Below are the entropy at 298 K, longitudinal speed of sound and Grüneisen parameter of 14 crystals that contain strontium. The values are results of PET-OMAD-S calculations carried out with UPET. Not all of these crystals are necessarily possible to make, and this is not shown by calculations of this kind. Some exist only on paper.

| crystal | entropy at 298 K (J/(K·mol of atoms)) | longitudinal speed of sound (km/s) | Grüneisen parameter at 300 K |
|---|---|---|---|
| BaSr3Te4 (Pm-3m) | 47.6 | 3.5 | 1.8 |
| Sr2TeSe (P4/mmm) | 44.3 | 3.7 | 1.3 |
| SrMg (CsCl type) | 43.6 | 3.7 | 1.3 |
| BaSrNbAlO6 (F-43m) | 20.7 | 7.1 | 1.7 |
| SrLi (CsCl type) | 41.5 | 3.2 | 1.0 |
| SrCd2As2 (P-3m1) | 42.3 | 3.8 | 1.4 |
| SrCaS2 (P4/mmm) | 31.9 | 5.7 | 1.5 |
| SrCa3F8 (Pm-3m) | 24.3 | 6.2 | 1.8 |
| BaSrLi2P2 (Imm2) | 31.8 | 4.8 | 1.1 |
| SrCa3Br2N2 (Pm) | 30.8 | 5.1 | 1.5 |
| Sr3CaS4 (Pm-3m) | 33.3 | 5.3 | 1.5 |
| Sr2Ge (Pnma) | 43.9 | 3.6 | 1.2 |
| SrLaCu4Si4 (Cmmm) | 30.8 | 5.5 | 1.6 |
| Sr3Ga3Si2GeH3 (R3) | 27.2 | 4.7 | 1.5 |

Crystals with a higher entropy at 298 K mostly have a lower longitudinal speed of sound. One exception is SrCaS2. Its entropy at 298 K is higher than that of Sr3Ga3Si2GeH3 (31.9 J/(K·mol of atoms) against 27.2 J/(K·mol of atoms)), but its longitudinal speed of sound, 5.7 km/s, is higher than that of Sr3Ga3Si2GeH3, 4.7 km/s. Of all crystals in the table, BaSr3Te4 has the highest entropy at 298 K, at 47.6 J/(K·mol of atoms). BaSrNbAlO6 has the lowest, at 20.7 J/(K·mol of atoms).